The table below lists the minimum direct gap and mean nearest-neighbour distance of 9 crystals that contain tin, calculated with SCAN in VASP 6.6.1.

```
crystal                minimum direct gap (eV)  mean nearest-neighbour distance (Å)
Sr2SnO4 (I4/mmm)                          3.87                                 2.15
Cs2SnCl6 (Fm-3m)                          3.10                                 2.72
ThPtSn (half-Heusler)                     0.84                                 2.92
ZrTiSn2O6 (P4mm)                          2.23                                 2.02
Sn2SO5 (C2/m)                             3.12                                 1.76
CsSnBrCl2 (P4/mmm)                        0.69                                 3.04
Rb2SnCl6 (Fm-3m)                          3.01                                 2.69
SnBr2 (rutile)                            2.02                                 2.96
ThNiSn (half-Heusler)                     0.52                                 2.83
```

As a rule, the crystals whose minimum direct gap is larger are those whose mean nearest-neighbour distance is smaller. The tendency is not without exceptions. The tendency does not hold for Cs2SnCl6 and ZrTiSn2O6: with 3.10 eV the minimum direct gap of Cs2SnCl6 is larger than the 2.23 eV of ZrTiSn2O6, while the mean nearest-neighbour distance of Cs2SnCl6, 2.72 Å, is larger than that of ZrTiSn2O6, 2.02 Å.

The tendency likewise fails for SnBr2 relative to ThNiSn. With values of 2.02 eV and 0.52 eV, the minimum direct gap of SnBr2 is larger, whereas its mean nearest-neighbour distance (2.96 Å) is larger than that of ThNiSn (2.83 Å). Although the minimum direct gap is almost identical for Cs2SnCl6 (3.10 eV) and Sn2SO5 (3.12 eV), the mean nearest-neighbour distance is 2.72 Å for the former and 1.76 Å for the latter. The largest mean nearest-neighbour distance in the table belongs to CsSnBrCl2 (3.04 Å), the smallest to Sn2SO5 (1.76 Å).